The table lists outward shift of the neighbours and defect formation energy for 12 point defects in crystals that contain gallium, calculated with MACE-MPA-0 in MACE 0.3.16.

```
crystal     crystal structure                                                defect  mean outward shift of neighbours (Å)  defect formation energy (eV)
Ba2NbGaO6              P4/mmm                          Nb vacancy, cell of 39 atoms                                  0.24                        13.531
Al3GaO6                    Cm             O vacancy (site 5 of 6), cell of 29 atoms                                 −0.02                         6.055
Al2Ga4PN5                P3m1            Ga vacancy (site 2 of 4), cell of 35 atoms                                  0.15                         3.804
AlGa3O6                    R3                   Ga-on-Al antisite, cell of 40 atoms                                  0.06                         3.021
GaInAs2                  P3m1  As vacancy (next to 1 Ga and 3 In), cell of 35 atoms                                 −0.46                         1.688
AlGaInAs3                  Pm     As-on-Ga antisite (site 2 of 2), cell of 24 atoms                                  0.06                         1.627
Ga2InAs3                 Pmm2                   As-on-In antisite, cell of 24 atoms                                 −0.05                         1.316
Ga2SeS                      –             S-on-Se antisite, sheet, cell of 48 atoms                                  0.03                        −0.118
GaIn2SbAs2               P3m1                   As-on-Sb antisite, cell of 24 atoms                                 −0.11                        −0.200
Al2GaAs2P                P3m1     P-on-As antisite (next to 4 Al), cell of 24 atoms                                 −0.06                        −0.279
GaIn4P5                   R3m     Ga-on-In antisite (site 3 of 4), cell of 30 atoms                                 −0.13                        −0.322
AlGaIn2O6               P-6m2                   Al-on-In antisite, cell of 30 atoms                                 −0.19                        −2.825
```

Crystals whose defect formation energy is higher tend to have a larger outward shift of the neighbours as well. An exception: the As vacancy in GaInAs2 has the higher defect formation energy (1.688 eV against −0.279 eV for the P-on-As antisite in Al2GaAs2P) but a smaller outward shift of the neighbours (−0.46 Å against −0.06 Å). For the 6 entries that contain indium, the mean outward shift of the neighbours comes to −0.15 Å, compared with 0.07 Å for the rest. The Nb vacancy in Ba2NbGaO6 shows the largest outward shift of the neighbours here (0.24 Å), while the As vacancy in GaInAs2 shows the smallest (−0.46 Å).